# Results for crystals of the CsCl type: Fermi velocity and density of states near the Fermi level

For 14 crystals of the CsCl type, the Fermi velocity and density of states near the Fermi level were calculated with WC, using FLEUR MaX-R8.1, and the results are collected in the table. Lattice and atomic positions were taken from an earlier relaxation carried out with r2SCAN. The column of mean atomic mass comes from the formula, not from the calculations.

| crystal | mean atomic mass (u) | mean Fermi velocity (×10⁵ m/s) | DOS within 0.2 eV of the Fermi level (states/eV per atom) |
|---|---|---|---|
| YHg | 145 | 3.3 | 1.15 |
| WMo | 140 | 6.3 | 0.53 |
| NaHg | 112 | 10.6 | 0.41 |
| CdAg | 110 | 15.5 | 0.25 |
| MgPt | 110 | 6.8 | 0.49 |
| SnSe | 99 | 6.8 | 0.51 |
| ZrPd | 99 | 4.8 | 1.17 |
| YAg | 98 | 5.4 | 0.65 |
| FePd | 81 | 2.8 | 1.44 |
| CoRu | 80 | 3.0 | 1.94 |
| VRh | 77 | 2.9 | 1.56 |
| GaCo | 64 | 2.6 | 0.71 |
| AlRu | 64 | 5.6 | 0.79 |
| VCu | 57 | 2.1 | 1.08 |

As a rule, where the density of states near the Fermi level is higher, the Fermi velocity is lower. Compare ZrPd with GaCo: although ZrPd has the higher density of states near the Fermi level, 1.17 states/eV per atom as opposed to 0.71 states/eV per atom, its Fermi velocity (4.8 ×10⁵ m/s) is higher than that of GaCo (2.6 ×10⁵ m/s). Of all crystals in the table, CoRu has the highest density of states near the Fermi level, at 1.94 states/eV per atom, and CdAg the lowest, at 0.25 states/eV per atom.